# Electron affinity, minimum direct gap and ionisation energy of films with (10-10) faces

The table below gives electron affinity, minimum direct gap and ionisation energy for 7 films with (10-10) faces. All values were obtained from HSE06@PBE calculations carried out in GPAW. Prior to these calculations, the structures were relaxed with PBE.

| crystal | crystal structure | film | electron affinity (eV) | minimum direct gap (eV) | ionisation energy (eV) |
|---|---|---|---|---|---|
| Na3Sb(10-10) | P6_3/mmc | 4.6 Å | 2.309 | 0.851 | 3.16 |
| HgTe(10-10) | P3_221 | 17.8 Å | 4.054 | 1.343 | 5.40 |
| Zn4CdO5(10-10) | – | 14 Å, Cd at the surface | 4.446 | 2.019 | 6.47 |
| CdS(10-10) | wurtzite | 10.9 Å | 4.311 | 2.290 | 6.60 |
| K2PtF6(10-10) | P-3m1 | 5.1 Å | 2.583 | 4.568 | 7.15 |
| ZnO(10-10) | – | 14 Å, Zn at the surface | 4.862 | 2.464 | 7.33 |
| Li4BrCl3(10-10) | – | 14 Å, Br at the surface | 1.765 | 5.911 | 7.68 |

The values of the ionisation energy span a range between Na3Sb(10-10), at 3.16 eV, and Li4BrCl3(10-10), at 7.68 eV. The minimum direct gap and the ionisation energy broadly rise together: a larger minimum direct gap usually goes with a higher ionisation energy. An example that departs from the trend is K2PtF6(10-10). Its minimum direct gap of 4.568 eV lies above the 2.464 eV of ZnO(10-10), yet its ionisation energy is lower: 7.15 eV against 7.33 eV.